We calculated the maximum atomic spin moment, distance to the site's neighbours and change in volume per atom of 10 point defects in crystals that contain palladium with PBEsol, using VASP, and collected the results in the table below.

```json
[
  {"crystal": "NiPd", "crystal structure": "P4mm", "defect": "16.7% Ag", "max. spin moment of an atom (μB)": 0.72, "mean distance to neighbours (Å)": 2.701, "change in volume (%)": 1.171},
  {"crystal": "MnCoPd3Pt3", "crystal structure": "P-4m2", "defect": "16.7% Cu", "max. spin moment of an atom (μB)": 3.71, "mean distance to neighbours (Å)": 2.666, "change in volume (%)": -1.262},
  {"crystal": "Co2Pd", "crystal structure": "P-6m2", "defect": "12.5% Au", "max. spin moment of an atom (μB)": 1.88, "mean distance to neighbours (Å)": 2.627, "change in volume (%)": 1.011},
  {"crystal": "Fe6PdPt", "crystal structure": "P4/mmm", "defect": "16.7% Ru", "max. spin moment of an atom (μB)": 2.62, "mean distance to neighbours (Å)": 2.602, "change in volume (%)": 0.302},
  {"crystal": "FeCoNiPd", "crystal structure": "Pmmm", "defect": "12.5% Cu", "max. spin moment of an atom (μB)": 2.88, "mean distance to neighbours (Å)": 2.577, "change in volume (%)": 0.262},
  {"crystal": "Fe5Co4Pd", "crystal structure": "P4/mmm", "defect": "25% Ru", "max. spin moment of an atom (μB)": 2.77, "mean distance to neighbours (Å)": 2.556, "change in volume (%)": 1.582},
  {"crystal": "MnFeNi4Pd2", "crystal structure": "P4/mmm", "defect": "12.5% Cu, +0.5% biaxial strain in the (001) plane", "max. spin moment of an atom (μB)": 3.47, "mean distance to neighbours (Å)": 2.514, "change in volume (%)": -0.915},
  {"crystal": "NdPd2Si2", "crystal structure": "I4/mmm", "defect": "25% Zn, +1.6% biaxial strain in the (001) plane", "max. spin moment of an atom (μB)": 3.01, "mean distance to neighbours (Å)": 2.495, "change in volume (%)": 0.242},
  {"crystal": "Rb2Pd3Se4", "crystal structure": "Fddd", "defect": "Fe-doped, cell of 36 atoms", "max. spin moment of an atom (μB)": 2.02, "mean distance to neighbours (Å)": 2.358, "change in volume (%)": -0.835},
  {"crystal": "Fe3PdN", "crystal structure": "Pm-3m", "defect": "12.5% O", "max. spin moment of an atom (μB)": 2.57, "mean distance to neighbours (Å)": 1.936, "change in volume (%)": 0.294}
]
```

Of all the crystals listed, MnCoPd3Pt3 with 16.7% Cu has the largest maximum atomic spin moment at 3.71 μB, while NiPd with 16.7% Ag has the smallest at 0.72 μB. There is a tendency for a larger maximum atomic spin moment to come with a smaller change in volume per atom, with some exceptions. For Fe5Co4Pd with 25% Ru against Fe-doped Rb2Pd3Se4 it works the other way: the larger maximum atomic spin moment belongs to Fe5Co4Pd with 25% Ru (2.77 μB against 2.02 μB), but the change in volume per atom of Fe5Co4Pd with 25% Ru is larger (1.582 % against −0.835 %).